Minimum direct gap, maximum zone-centre phonon frequency without LO shift and minimum optical phonon frequency of crystals of space group R3m that contain oxygen

Calculated values only: minimum direct gap, maximum zone-centre phonon frequency without LO shift and minimum optical phonon frequency of 8 crystals of space group R3m that contain oxygen, obtained with the unnamed code at the r2SCAN+D3(BJ)-ATM level.

```
crystal    minimum direct gap (eV)  max. phonon at Γ, no LO shift (cm⁻¹)  min. optical phonon at Γ (cm⁻¹)
BaSrTi2O6                      2.6                                 810.6                              103
KNbO3                          3.6                                 589.1                              188
BaTiO3                         3.2                                 535.8                              174
KLiNb2O6                       3.0                                 934.0                              −67
CsKNb2O6                       3.2                                 860.5                              145
MgZnO2                         2.2                                 561.4                              120
KNaNb2O6                       2.7                                 931.0                              −54
RbKNb2O6                       2.8                                 888.5                              156
```

In general, the maximum zone-centre phonon frequency without LO shift falls as the minimum optical phonon frequency rises, with a few departures. Compare RbKNb2O6 with BaSrTi2O6. The minimum optical phonon frequency of RbKNb2O6 is 156 cm⁻¹, that of BaSrTi2O6 103 cm⁻¹, and yet the maximum zone-centre phonon frequency without LO shift of RbKNb2O6 (888.5 cm⁻¹) is higher than that of BaSrTi2O6 (810.6 cm⁻¹). Averaged over the 5 crystals that contain niobium, the maximum zone-centre phonon frequency without LO shift is 840.6 cm⁻¹, against 635.9 cm⁻¹ for the rest. Phonon table: frequencies listed as negative are imaginary. An imaginary frequency shows that this form of the structure is not stable. These calculations say nothing about whether every crystal here can be made. Several may exist only on paper.